**Ionisation energy and electron affinity for a set of films that contain indium**

The table lists the ionisation energy and electron affinity of 7 films that contain indium. All values were calculated with r2SCAN+D4 in the unnamed plane-wave code. The crystal structures were relaxed with PBEsol before these calculations.

| crystal | crystal structure | film | ionisation energy (eV) | electron affinity (eV) |
|---|---|---|---|---|
| InF3(11-20) | R-3c | 13.5 Å | 10.0 | 6.415 |
| GaIn3N4(11-20) | R3m | 8.6 Å | 5.3 | 4.661 |
| In2PN(110) | Pmc2_1 | 10.0 Å | 5.4 | 4.483 |
| GaInSb2(11-20) | R3m | 8.9 Å | 4.8 | 3.893 |
| AlIn4Sb2P3(010) | R3m | 8.6 Å | 5.2 | 3.892 |
| In2AsP(11-20) | R3m | 8.5 Å | 5.3 | 3.880 |
| GaIn2Sb2As(100) | Imm2 | 8.8 Å | 4.8 | 3.768 |

- As a rule of thumb, a larger electron affinity comes with a higher ionisation energy in this table. Some crystals do not follow it.
- One exception is GaInSb2(11-20). It has a larger electron affinity than In2AsP(11-20) (3.893 eV against 3.880 eV), but its ionisation energy is lower (4.8 eV against 5.3 eV).
- The 3 crystals that contain antimony have a mean electron affinity of 3.851 eV. The others have a mean of 4.860 eV.
- The largest electron affinity belongs to InF3(11-20) (6.415 eV). The smallest electron affinity belongs to GaIn2Sb2As(100) (3.768 eV).